# Computed density and mean nearest-neighbour distance for crystals of three elements

The table that follows gathers 8 crystals of three elements together with their density and mean nearest-neighbour distance. The values are not measured but calculated, with HSE12s as implemented in the unnamed plane-wave code.

```
crystal            density (g/cm³)  mean nearest-neighbour distance (Å)
Ag4Au4Sn (Imm2)             13.528                               2.9138
TaVGe (I4/mmm)              10.575                               2.5326
Al3NiRh2 (P4/mmm)            7.619                               2.5244
Al2NiCu (Heusler)            5.920                               2.5225
TiWSi4 (F222)                7.035                               2.4856
AlWS4 (C2/m)                 4.974                               2.3058
TiSnO4 (I4_1md)              5.808                               1.9556
Ti3SnO8 (Immm)               5.111                               1.9455
```

There is a tendency, though not a strict one, for the density to increase with the mean nearest-neighbour distance. Consider Al2NiCu and TiWSi4. The mean nearest-neighbour distance is 2.5225 Å for Al2NiCu and 2.4856 Å for TiWSi4, so Al2NiCu has the larger mean nearest-neighbour distance. Its density, however, is lower: 5.920 g/cm³, as against 7.035 g/cm³.